Below are the Poisson's ratio, bulk modulus, shear modulus and density of 9 crystals that contain phosphorus. We calculated them with r2SCAN+D3(BJ), using VASP.

\begin{tabular}{lrrrrr}
\hline
crystal & structure & Poisson's ratio & bulk modulus (GPa) & shear modulus (GPa) & density (g/cm³) \\
\hline
Al4PN3 & P-43m & 0.26 & 166.95 & 96.05 & 3.02 \\
Al4As3P & P-43m & 0.26 & 82.57 & 47.07 & 3.44 \\
Ga3As2P & Imm2 & 0.24 & 81.10 & 52.02 & 5.00 \\
Al3Sb2P & Imm2 & 0.26 & 67.15 & 38.00 & 3.81 \\
In3As2P & Imm2 & 0.29 & 63.08 & 30.91 & 5.35 \\
In3SbAsP & Imm2 & 0.29 & 57.71 & 27.52 & 5.42 \\
AsP & R3m & 0.17 & 56.04 & 47.11 & 4.69 \\
PBr3 & P6\_3 & 0.28 & 7.51 & 3.92 & 3.37 \\
PCl3 & P6\_3 & 0.30 & 7.36 & 3.43 & 1.97 \\
\hline
\end{tabular}

The density says little about the Poisson's ratio here. The two do not follow each other in any clear way. Of all the crystals here, In3SbAsP has the highest density: 5.42 g/cm³. At the other end sits PCl3, with 1.97 g/cm³.